## Crystals that contain tellurium: density and mean nearest-neighbour distance

This table covers 9 crystals that contain tellurium. The density and mean nearest-neighbour distance shown for each were calculated with SOGGA, with VASP 6.6.1 as the code.

```
crystal     structure  density (g/cm³)  mean nearest-neighbour distance (Å)
ZnCdTeSe         Pmm2              5.8                                2.553
ZnTe      zinc blende              5.8                                2.617
ZnTe           P6_422              6.5                                2.649
MgTe      zinc blende              3.8                                2.783
MgHgTe2         P-4m2              5.9                                2.787
HgTe      zinc blende              8.0                                2.808
Ge3Te2Se        P-3m1              6.4                                2.853
Sn3Te2Se        P-3m1              6.6                                3.044
Pb3Te2Se        P-3m1              8.5                                3.124
```

- The largest mean nearest-neighbour distance in the table belongs to Pb3Te2Se (3.124 Å), and the smallest to ZnCdTeSe (2.553 Å).
- On the whole, the density goes up with the mean nearest-neighbour distance: where the mean nearest-neighbour distance is larger, the density is mostly higher too.
- The trend does not hold for MgHgTe2 and ZnTe (P6_422). The mean nearest-neighbour distance is 2.787 Å for MgHgTe2 and 2.649 Å for ZnTe (P6_422), while the density is 5.9 g/cm³ for MgHgTe2, which is lower than the 6.5 g/cm³ of ZnTe (P6_422).